Below are 11 crystals of space group C2/c. Their formation energy, band gap and mean nearest-neighbour distance come from calculations with LDA, run in CP2K.

```json
[
  {"crystal": "CO2", "formation energy (eV/atom)": -1.0821, "band gap (eV)": 7.0, "mean nearest-neighbour distance (Å)": 1.366},
  {"crystal": "Al2Ge2O7", "formation energy (eV/atom)": -2.5728, "band gap (eV)": 3.9, "mean nearest-neighbour distance (Å)": 1.720},
  {"crystal": "CaSiSnO5", "formation energy (eV/atom)": -2.7733, "band gap (eV)": 3.7, "mean nearest-neighbour distance (Å)": 1.779},
  {"crystal": "Ga2Ge2O7", "formation energy (eV/atom)": -1.9933, "band gap (eV)": 3.0, "mean nearest-neighbour distance (Å)": 1.740},
  {"crystal": "Na3BS3", "formation energy (eV/atom)": -1.0444, "band gap (eV)": 2.3, "mean nearest-neighbour distance (Å)": 2.226},
  {"crystal": "BiSbN2F2", "formation energy (eV/atom)": -0.7873, "band gap (eV)": 1.6, "mean nearest-neighbour distance (Å)": 2.099},
  {"crystal": "SnO2", "formation energy (eV/atom)": -1.5345, "band gap (eV)": 1.3, "mean nearest-neighbour distance (Å)": 1.936},
  {"crystal": "SnPb2TeS2", "formation energy (eV/atom)": -0.4441, "band gap (eV)": 0.0, "mean nearest-neighbour distance (Å)": 2.879},
  {"crystal": "SiGe", "formation energy (eV/atom)": 0.1472, "band gap (eV)": 0.0, "mean nearest-neighbour distance (Å)": 2.359},
  {"crystal": "TiSiGe", "formation energy (eV/atom)": -0.5367, "band gap (eV)": 0.0, "mean nearest-neighbour distance (Å)": 2.538},
  {"crystal": "ZrTi2N3", "formation energy (eV/atom)": -2.2053, "band gap (eV)": 0.0, "mean nearest-neighbour distance (Å)": 2.103}
]
```

It helps to look at a subset. Among the crystals, 5 contain oxygen. Their mean band gap is 3.8 eV, against 0.7 eV for the remaining ones. The mean nearest-neighbour distance and the band gap tend to move in opposite directions. A crystal with a larger mean nearest-neighbour distance usually has a smaller band gap. Not every pair fits. Compare Na3BS3 (mean nearest-neighbour distance 2.226 Å, band gap 2.3 eV) with SnO2 (mean nearest-neighbour distance 1.936 Å, band gap 1.3 eV). The mean nearest-neighbour distance is larger for Na3BS3, and yet the band gap is larger.